Crystals of three elements: elastic constant C44 and elastic constant C12

Below are MACE-MPA-0 results for 13 crystals of three elements. The calculations were run in MACE 0.3.16 and give the elastic constant C44 and elastic constant C12 of each crystal.

```
crystal      structure  C44 (GPa)  C12 (GPa)
ScGe4Sn3         Pm-3m        2.4      28.21
Mg5Te4Se           R3m       10.6      30.41
Pt2NCl           P-4m2       15.8      76.70
MgCdS2           I-42d       26.6      47.79
Na3IO            Pm-3m       32.7      21.36
YGaO3              R3c       58.1     140.10
Al2CuRh           P4mm       74.0     133.82
ScNiAs    half-Heusler       77.9      97.65
AlCu2Ru         P4/mmm       85.0     158.51
Ta2NbN3          P-6m2      120.3     281.96
Al2TeO6       P4_2/mnm      128.8     148.86
WSiGe           P3_212      129.8     140.52
MnFeB2           I-4m2      246.4     178.27
```

Of all crystals listed, MnFeB2 has the highest elastic constant C44 (246.4 GPa). ScGe4Sn3 has the lowest elastic constant C44 (2.4 GPa). Crystals with a higher elastic constant C12 tend to have a higher elastic constant C44. The trend is not strict. An example against the trend is Mg5Te4Se. Its elastic constant C12 of 30.41 GPa exceeds the 21.36 GPa of Na3IO. Its elastic constant C44 of 10.6 GPa is nonetheless lower than that of Na3IO, which is 32.7 GPa. Another exception is found for YGaO3 and ScNiAs. The elastic constant C12 of YGaO3 is higher, at 140.10 GPa compared with 97.65 GPa for ScNiAs. Yet the elastic constant C44 of YGaO3 is lower, at 58.1 GPa compared with 77.9 GPa.